Distance to the site's neighbours, change in volume per atom and density of states near the Fermi level for point defects in crystals that contain carbon

The table below lists the distance to the site's neighbours, change in volume per atom and density of states near the Fermi level of 14 point defects in crystals that contain carbon, calculated with PBEsol in VASP 6.6.1.

```
crystal     crystal structure                                                              defect  mean distance to neighbours (Å)  change in volume (%)  DOS within 0.4 eV of the Fermi level (states/eV per atom)
Si3Ge2SnC2                R3m                                                             12.5% P                            2.447                   3.8                                                       0.13
ZrC                  P6_3/mmc                                           N-doped, cell of 32 atoms                            2.259                  −0.6                                                       0.14
HfC                    I4/mmm  N-doped, +0.5% biaxial strain in the (001) plane, cell of 32 atoms                            2.312                  −0.2                                                       0.15
Si3GeC2                  Imm2                                                               25% N                            1.978                  −0.3                                                       0.16
Hf2TiC2N                 I4mm                                          Mo-doped, cell of 30 atoms                            2.248                  −1.1                                                       0.23
Hf2CN                    R-3m                                                            7.14% Sn                            2.303                   0.7                                                       0.24
ZrTiC2                   R-3m                                                               25% W                            2.181                  −0.3                                                       0.26
TaSiC2                   P3m1                                                               25% V                            1.945                  −3.0                                                       0.29
HfTiCN                    R3m                                          Pb-doped, cell of 28 atoms                            2.389                   2.7                                                       0.32
TaNbC2                   R-3m                                                               25% N                            2.258                  −0.7                                                       0.34
Ta3Nb2C5                 C2/m                                                             11.1% W                            2.206                  −0.5                                                       0.34
Nb2AsC               P6_3/mmc                                                             12.5% N                            2.204                  −0.2                                                       0.37
NbSiC2                 P6_3mc                                          Ta-doped, cell of 32 atoms                            2.068                   0.0                                                       0.39
Zr2AlC               P6_3/mmc                                          Cl-doped, cell of 32 atoms                            2.435                   1.0                                                       0.41
```

In this set of crystals, the distance to the site's neighbours and the density of states near the Fermi level do not appear to be related in any clear way. The density of states near the Fermi level ranges from 0.13 states/eV per atom for Si3Ge2SnC2 with 12.5% P to 0.41 states/eV per atom for Cl-doped Zr2AlC. The 4 crystals that contain niobium have a mean density of states near the Fermi level of 0.36 states/eV per atom, against 0.23 states/eV per atom for the others. With distances to the site's neighbours of 2.259 Å and 2.258 Å, N-doped ZrC and TaNbC2 with 25% N hardly differ in this respect, whereas their densities of states near the Fermi level of 0.14 states/eV per atom and 0.34 states/eV per atom do.